This entry records the density, lattice parameter a and elastic constant C12 of 15 crystals of the CsCl type. The values came from MACE-MPA-0 calculations run in MACE.

| crystal | density (g/cm³) | a (Å) | C12 (GPa) |
|---|---|---|---|
| CoGe | 9.15 | 2.88 | 167 |
| AlNi | 5.93 | 2.88 | 150 |
| GaNi | 8.58 | 2.92 | 147 |
| LiPt | 13.05 | 2.95 | 86 |
| FeRh | 9.60 | 3.02 | 182 |
| MnPd | 8.82 | 3.12 | 139 |
| ZrRu | 9.07 | 3.28 | 119 |
| LiHg | 9.32 | 3.33 | 23 |
| InMo | 9.38 | 3.34 | 183 |
| LiIn | 5.17 | 3.39 | 22 |
| ScAl | 3.05 | 3.39 | 66 |
| YZn | 5.60 | 3.58 | 44 |
| GdMg | 5.40 | 3.82 | 33 |
| CaIn | 4.44 | 3.87 | 23 |
| CaY | 2.94 | 4.18 | 24 |

The density was highest for LiPt (13.05 g/cm³) and lowest for CaY (2.94 g/cm³). In most cases, a crystal with a larger lattice parameter a showed a lower density. Against this tendency, the density of InMo (9.38 g/cm³) was higher than that of AlNi (5.93 g/cm³), even though InMo had the larger lattice parameter a (3.34 Å against 2.88 Å). Similar lattice parameter a did not mean similar density here. For GaNi and LiPt the lattice parameter a was 2.92 Å and 2.95 Å, while the density was 8.58 g/cm³ and 13.05 g/cm³.